This entry collects 14 crystals of two elements. For each one I list the formation energy and elastic constant C33, calculated in UPET 0.3.1 at the PET-OMat-S level.

```
crystal  structure  formation energy (eV/atom)  C33 (GPa)
NbSi2       P6_422                      -0.538     387.98
YbPt5       P6/mmm                      -0.673     353.06
MnCo2       I4/mcm                       0.315     312.45
Nb3P         I-42m                      -0.629     311.69
Co2Ni       I4/mcm                       0.235     307.88
Co3Ag     P6_3/mmc                       0.298     285.77
ZrSe     NiAs type                      -1.303     251.76
Co7Sn4       P-6m2                       0.098     237.28
Al2Cu       I4/mmm                      -0.104     171.40
Si3Sn         P3m1                       0.150     148.80
Si2Sn         P3m1                       0.173     132.05
Ag5Bi          R32                       0.065     106.19
SiSe2        I-42d                      -0.422      30.77
GeSe2        I-42d                      -0.257      25.85
```

In these crystals the elastic constant C33 and the formation energy look unrelated. The elastic constant C33 hardly separates Nb3P from Co2Ni (311.69 GPa against 307.88 GPa), while the formation energy does: -0.629 eV/atom against 0.235 eV/atom. Mean formation energy: -0.661 eV/atom over the 3 crystals that contain selenium, -0.055 eV/atom over all others. I get the lowest formation energy for ZrSe (-1.303 eV/atom) and the highest formation energy for MnCo2 (0.315 eV/atom).